We report the work function, density of states near the Fermi level, maximum atomic spin moment and surface energy of 8 films with (100) faces. All values were computed with PBE in the unnamed plane-wave code.

```json
[
  {"crystal": "NiPt(100)", "crystal structure": "C2/m", "film": "17.4 Å", "work function (eV)": 5.39, "DOS within 0.2 eV of the Fermi level (states/eV per atom)": 1.6, "max. spin moment of an atom (μB)": 0.9, "surface energy (J/m²)": 1.657},
  {"crystal": "TiFeB2(100)", "crystal structure": "Pmn2_1", "film": "7.5 Å", "work function (eV)": 4.22, "DOS within 0.2 eV of the Fermi level (states/eV per atom)": 0.6, "max. spin moment of an atom (μB)": 1.2, "surface energy (J/m²)": 3.050},
  {"crystal": "Nb3Co8(100)", "crystal structure": "C2/m", "film": "8.0 Å", "work function (eV)": 4.27, "DOS within 0.2 eV of the Fermi level (states/eV per atom)": 1.2, "max. spin moment of an atom (μB)": 1.5, "surface energy (J/m²)": 2.589},
  {"crystal": "FeNiB2(100)", "crystal structure": "I-4m2", "film": "4.4 Å", "work function (eV)": 4.92, "DOS within 0.2 eV of the Fermi level (states/eV per atom)": 0.6, "max. spin moment of an atom (μB)": 2.0, "surface energy (J/m²)": 2.821},
  {"crystal": "FeCoB2(100)", "crystal structure": "Pmn2_1", "film": "9.0 Å", "work function (eV)": 5.01, "DOS within 0.2 eV of the Fermi level (states/eV per atom)": 0.6, "max. spin moment of an atom (μB)": 2.0, "surface energy (J/m²)": 2.995},
  {"crystal": "FeMoAs2(100)", "crystal structure": "Pmn2_1", "film": "6.7 Å", "work function (eV)": 4.50, "DOS within 0.2 eV of the Fermi level (states/eV per atom)": 0.8, "max. spin moment of an atom (μB)": 2.3, "surface energy (J/m²)": 1.403},
  {"crystal": "Fe3C(100)", "crystal structure": "Pnma", "film": "7.5 Å", "work function (eV)": 4.13, "DOS within 0.2 eV of the Fermi level (states/eV per atom)": 0.9, "max. spin moment of an atom (μB)": 2.6, "surface energy (J/m²)": 2.985},
  {"crystal": "FeNi3(100)", "crystal structure": "Pmmn", "film": "6.1 Å", "work function (eV)": 5.01, "DOS within 0.2 eV of the Fermi level (states/eV per atom)": 1.2, "max. spin moment of an atom (μB)": 2.9, "surface energy (J/m²)": 1.999}
]
```

In most cases, the crystals with a higher density of states near the Fermi level have a lower surface energy. The trend does not hold for Nb3Co8(100) and FeMoAs2(100). Nb3Co8(100) has a density of states near the Fermi level of 1.2 states/eV per atom, which is higher than the 0.8 states/eV per atom of FeMoAs2(100). Its surface energy of 2.589 J/m² is still higher than the 1.403 J/m² of FeMoAs2(100). We separate the 3 crystals that contain boron from the rest. Their mean surface energy is 2.955 J/m², against 2.127 J/m² for the others. The surface energy reaches its maximum of 3.050 J/m² for TiFeB2(100). Its minimum, 1.403 J/m², belongs to FeMoAs2(100).